# Distance to the site's neighbours and maximum atomic spin moment for a set of point defects in crystals that contain copper

Each of the 12 point defects in crystals that contain copper below was calculated with PBEsol in VASP 6.6.1, and the table gives the resulting distance to the site's neighbours and maximum atomic spin moment.

| crystal | crystal structure | defect | mean distance to neighbours (Å) | max. spin moment of an atom (μB) |
|---|---|---|---|---|
| Co3Cu3Pt2 | P-4m2 | 25% Ag | 2.58 | 1.714 |
| LiYCu4 | F-43m | Fe-doped, cell of 24 atoms | 2.46 | 2.066 |
| Co5Cu | P-62m | 16.7% Ni | 2.44 | 1.601 |
| Al2Fe3Cu3 | R-3m | 16.7% Co | 2.64 | 2.420 |
| LaCoCuSi2 | I-4m2 | Mn-doped, cell of 25 atoms | 2.45 | 2.998 |
| MnCuSb | I-4m2 | Bi-doped, cell of 24 atoms | 2.65 | 3.850 |
| Cu2WS4 | – | 12.5% As, sheet | 2.39 | 0.205 |
| Al2CoCu | P4/mmm | 6.25% Mn | 2.66 | 3.082 |
| NbCu2 | cubic Laves | Fe-doped, cell of 24 atoms | 2.44 | 1.008 |
| NiCu | P-6m2 | 6.67% Fe | 2.50 | 2.655 |
| ScInCu2O4 | P2/m | Pd-doped, cell of 32 atoms | 2.00 | 0.392 |
| AlCoCu | half-Heusler | Mn-doped, cell of 24 atoms | 2.34 | 1.137 |

Crystals with a larger distance to the site's neighbours mostly have a larger maximum atomic spin moment as well, though not in every case. This does not hold for Co3Cu3Pt2 with 25% Ag against Mn-doped LaCoCuSi2. With 2.58 Å its distance to the site's neighbours is larger than the 2.45 Å of Mn-doped LaCoCuSi2, but its maximum atomic spin moment is smaller: 1.714 μB compared with 2.998 μB. A similar distance to the site's neighbours does not mean a similar maximum atomic spin moment: Mn-doped LaCoCuSi2 and Fe-doped NbCu2 have distances to the site's neighbours of 2.45 Å and 2.44 Å but maximum atomic spin moments of 2.998 μB and 1.008 μB. No crystal here has a distance to the site's neighbours above that of Al2CoCu with 6.25% Mn, which is 2.66 Å, and none has one below that of Pd-doped ScInCu2O4, which is 2.00 Å.